### Calculated surface energy and mean nearest-neighbour distance for films that contain antimony

All values in the table are calculated results: the surface energy and mean nearest-neighbour distance of 10 films that contain antimony, obtained with PET-MAD-S 1.6 in UPET.

| crystal | crystal structure | film | surface energy (J/m²) | mean nearest-neighbour distance (Å) |
|---|---|---|---|---|
| Ge2Sb2Te5(010) | Cm | 6.1 Å | 0.084 | 2.758 |
| InAu2Sb(010) | P2_1/m | 8.6 Å | 0.338 | 2.799 |
| CuSbS2(010) | Pnma | 9.6 Å | 0.341 | 2.290 |
| GaIn4Sb5(100) | Imm2 | 4.6 Å | 0.406 | 2.726 |
| AlGa2Sb3(010) | Imm2 | 19.5 Å | 0.551 | 2.651 |
| AlIn4Sb3As2(010) | Cm | 6.7 Å | 0.556 | 2.623 |
| Al3GaSb3P(010) | Cm | 10.6 Å | 0.631 | 2.505 |
| AlSb(110) | zinc blende | 13.2 Å | 0.657 | 2.661 |
| BaPtSb(11-20) | P-6m2 | 9.2 Å | 0.775 | 2.867 |
| NiSb2(001) | Pnnm | 11.7 Å | 1.006 | 2.488 |

Comparing the surface energy with the mean nearest-neighbour distance does not show a clear pattern for these crystals.